### Exercise: density of states near the Fermi level and maximum atomic spin moment for crystals that contain iron

We look at 9 crystals that contain iron. The table gives their density of states near the Fermi level and maximum atomic spin moment. The values were calculated in VASP with PBE. All structures were first relaxed. This was done with LDA. The mean atomic mass does not come from the calculations. It is found from the formula alone.

| crystal | DOS within 0.2 eV of the Fermi level (states/eV per atom) | max. spin moment of an atom (μB) | mean atomic mass (u) |
|---|---|---|---|
| Mn2FeCo (Pmmm) | 1.3 | 2.261 | 56.16 |
| Mn2FePt3 (Cmmm) | 1.1 | 3.090 | 125.16 |
| MnFe3NiPt (P3m1) | 1.1 | 2.426 | 79.37 |
| Mn2FePd3 (Cmmm) | 1.0 | 3.441 | 80.83 |
| FeCo2Ni (P4/mmm) | 0.9 | 2.520 | 58.10 |
| Ba2FeI6 (Fm-3m) | 0.8 | 3.271 | 121.32 |
| Fe3NiPdPt (P3m1) | 0.6 | 2.803 | 87.95 |
| Mn2FeCoB4 (Pm) | 0.5 | 1.642 | 33.49 |
| Ba2TaFeO6 (P4/mmm) | 0.3 | 3.204 | 60.74 |

As a rule, the mean atomic mass is higher in the crystals whose maximum atomic spin moment is larger. The rule is not strict. Mn2FePd3 has a larger maximum atomic spin moment than Mn2FePt3 (3.441 μB against 3.090 μB). Yet its mean atomic mass is lower: 80.83 u against 125.16 u.

Mn2FePd3 has the largest maximum atomic spin moment in the table, 3.441 μB. The smallest maximum atomic spin moment belongs to Mn2FeCoB4, with 1.642 μB. 3 crystals in the table contain cobalt. Their mean maximum atomic spin moment is 2.141 μB. The other crystals have a mean maximum atomic spin moment of 3.039 μB.